Table of band gap, electron affinity and ionisation energy for films that contain aluminium

Each of the 10 films that contain aluminium in the table was calculated with HSE06@PBE in GPAW 26.7.0, and the columns give the resulting band gap, electron affinity and ionisation energy. These calculations start from structures relaxed with another method, PBEsol.

| crystal | crystal structure | film | band gap (eV) | electron affinity (eV) | ionisation energy (eV) |
|---|---|---|---|---|---|
| AlGaIn2As4(010) | Cm | 6.2 Å | 0.89 | 4.50 | 5.39 |
| Al2O3(0001) | – | 11 Å, Al at the surface | 6.57 | 1.38 | 7.94 |
| InAlN2(010) | Pmc2_1 | 17.3 Å | 2.16 | 3.88 | 6.04 |
| Al2GaAs2P(100) | Imm2 | 4.0 Å | 2.58 | 3.40 | 5.97 |
| Al2GaInP4(11-20) | P3m1 | 7.8 Å | 2.55 | 3.50 | 6.05 |
| Al3InAs4(010) | Cm | 6.1 Å | 0.92 | 4.71 | 5.63 |
| YAl2N3(110) | Cmc2_1 | 10.0 Å | 3.07 | 1.49 | 4.56 |
| AlGa3In2As6(10-10) | P31m | 12.3 Å | 1.64 | 3.68 | 5.32 |
| AlB2N3(11-20) | P3m1 | 8.2 Å | 3.65 | 2.57 | 6.22 |
| Al5InAs3P3(010) | Cm | 6.0 Å | 1.01 | 4.86 | 5.87 |

The band gap ranges from 0.89 eV for AlGaIn2As4(010) to 6.57 eV for Al2O3(0001). The electron affinity generally runs against the band gap: a larger band gap mostly comes with a smaller electron affinity. Al5InAs3P3(010) has a larger band gap than AlGaIn2As4(010) (1.01 eV against 0.89 eV), yet its electron affinity is larger: 4.86 eV against 4.50 eV. A mean band gap of 1.53 eV holds for the 6 crystals that contain indium, and a mean of 3.97 eV for all others.